**Crystals that contain oxygen: effective electron mass and minimum direct gap**

Listed are 18 crystals that contain oxygen together with their effective electron mass and minimum direct gap. The numbers come from calculations with mBJ, run in VASP. The crystal structures were relaxed beforehand with r2SCAN, a different method from the one used for the values here. The mean atomic mass column is derived from the formula and is not a computed property.

```
crystal                    electron mass (mₑ)  minimum direct gap (eV)  mean atomic mass (u)
ZrSiGeO6 (P2)                            3.75                      6.6                    32
BaHfSi3O9 (P-6c2)                        2.47                      7.3                    39
ZrNiO3 (R3c)                             2.33                      4.3                    40
ZrHf3O8 (P2/m)                           1.31                      4.9                    63
BaMgZrHfO6 (I-4)                         1.29                      5.1                    53
LaNbO4 (Cmmm)                            1.12                      3.3                    49
SnSiO4 (P312)                            0.87                      4.6                    35
BaCaHf2O6 (Pmm2)                         0.75                      5.4                    63
CaZrO3 (cubic perovskite)                0.62                      4.7                    36
BaSrHf2O6 (P4/mmm)                       0.55                      5.5                    68
GeO2 (P6_222)                            0.47                      6.1                    35
TaSbO5 (Cmcm)                            0.44                      2.7                    55
CdSiGeSnO7 (P1)                          0.40                      4.5                    40
MgZn2O3 (Imm2)                           0.38                      3.3                    34
HfPbO3 (cubic perovskite)                0.33                      3.6                    87
MgZn4CdO6 (P2/m)                         0.31                      2.8                    41
CaAlSbO (P6_3mc)                         0.31                      2.5                    51
Cd4SiGeO8 (P2/m)                         0.29                      2.7                    48
```

At 7.3 eV, BaHfSi3O9 tops the table in minimum direct gap, while CaAlSbO sits at the bottom with 2.5 eV. There is a general tendency for a larger effective electron mass to go with a larger minimum direct gap. Do not expect it to hold for every pair. A case that breaks the pattern is ZrNiO3. Its effective electron mass of 2.33 mₑ is larger than the 0.47 mₑ of GeO2, and yet its minimum direct gap, at 4.3 eV, is smaller than the 6.1 eV of GeO2. A further case is LaNbO4 compared with BaSrHf2O6: LaNbO4 has a larger effective electron mass, 1.12 mₑ against 0.55 mₑ, but a minimum direct gap that is smaller, 3.3 eV against 5.5 eV. A mean minimum direct gap of 5.8 eV is found for the 4 crystals that contain barium, against 4.0 eV for the remaining ones.

These results do not show that every listed crystal can be made. Several may exist only on paper.